# A table of maximum zone-centre phonon frequency without LO shift, Debye temperature and longitudinal speed of sound for crystals of space group Imm2

In the table that follows, each of 13 crystals of space group Imm2 is listed with its maximum zone-centre phonon frequency without LO shift, Debye temperature and longitudinal speed of sound, as calculated in UPET 0.3.1 with PET-OMat-S.

```
crystal,"max. phonon at Γ, no LO shift (cm⁻¹)",elastic Debye temperature (K),longitudinal speed of sound (km/s)
VMoN2,639.9,813.9,9.1
MoSi2C3,743.5,604.2,8.1
Al5As2P3,433.0,461.1,6.8
HfCrN2,646.8,538.4,6.3
Mg7SeS6,393.7,339.2,5.9
NiPtMo,213.6,377.7,5.2
VNiAg,248.9,329.4,4.9
Al2CuAg,318.2,312.4,4.8
CoNi2Pt2,248.2,339.5,4.6
Cd5TeSe3S,240.0,183.5,3.5
CuAuSn2,213.5,204.5,3.4
Ge2Pb5C3,459.6,201.4,3.2
Ge5SnPb4,196.1,186.7,3.2
```

If we order the crystals by Debye temperature, the longitudinal speed of sound mostly increases along the list, so a higher Debye temperature tends to come with a higher longitudinal speed of sound. One exception is CoNi2Pt2 compared with VNiAg. Its Debye temperature of 339.5 K exceeds the 329.4 K of VNiAg, while its longitudinal speed of sound of 4.6 km/s is lower than the 4.9 km/s of VNiAg.